Calculated formation energy and Debye temperature for crystals of space group Fm-3m

The table lists 10 crystals of space group Fm-3m. For each, it gives the formation energy and Debye temperature. All values were calculated with SevenNet-l3i5 in SevenNet.

\begin{tabular}{lrr}
\hline
crystal & formation energy (eV/atom) & elastic Debye temperature (K) \\
\hline
Ba2TiRuO6 & -2.4225 & 504.58 \\
RbKMg2F6 & -3.3088 & 477.22 \\
NaHf2BiO6 & -2.5253 & 418.10 \\
Ba2HfPbO6 & -2.5440 & 399.01 \\
SrTa2PbO6 & -2.4673 & 377.41 \\
Na6Se2ClO8F & -1.5771 & 355.38 \\
ZnRePb2O6 & -1.3015 & 274.88 \\
FeW3 & 0.1645 & 265.30 \\
NbMo3 & -0.0732 & 247.87 \\
Ta3Nb & -0.0045 & 138.19 \\
\hline
\end{tabular}

FeW3 has the highest formation energy in the table, at 0.1645 eV/atom. RbKMg2F6 has the lowest, at -3.3088 eV/atom. The formation energy tends to go against the Debye temperature. Crystals whose Debye temperature is higher mostly have a formation energy that is lower. Ba2TiRuO6 and Ba2HfPbO6 break this trend. Ba2TiRuO6 has the higher Debye temperature of the two, 504.58 K against 399.01 K. Yet its formation energy is higher: -2.4225 eV/atom against -2.5440 eV/atom. Consider the crystals that contain oxygen. There are 6 of them. On average their formation energy is -2.1396 eV/atom, against -0.8055 eV/atom for the others.